Each row gives the calculated effective electron mass and minimum direct gap for one of 14 crystals that contain caesium. The calculations used PBEsol, run in CP2K.

| crystal | structure | electron mass (mₑ) | minimum direct gap (eV) |
|---|---|---|---|
| Cs3I2Br | C2/m | 0.265 | 3.794 |
| Cs2BrCl | P4/mmm | 0.311 | 4.515 |
| Cs2YAgCl6 | Fm-3m | 0.369 | 4.026 |
| Cs2TaNbO6 | Fm-3m | 0.387 | 1.484 |
| Cs5RbCl6 | P-3m1 | 0.391 | 4.870 |
| CsMgCl3 | R-3m | 0.399 | 5.071 |
| CsRbCl2 | P4/mmm | 0.409 | 4.723 |
| CsZnCl3 | R-3m | 0.441 | 3.058 |
| Cs2K3CuTeO2 | P-4m2 | 0.478 | 0.864 |
| CsInCl4 | P4_2/nmc | 0.590 | 3.675 |
| Cs2NaLaCl6 | Fm-3m | 1.620 | 5.113 |
| Cs2NaYCl6 | Fm-3m | 1.868 | 5.101 |
| CsReO4 | I4_1/amd | 2.165 | 4.456 |
| CsLiCrO4 | F-43m | 3.450 | 2.859 |

No clear relation between minimum direct gap and effective electron mass is apparent in this table. Not all of these crystals need be attainable in practice. Calculations of this type cannot decide that, and some exist only on paper.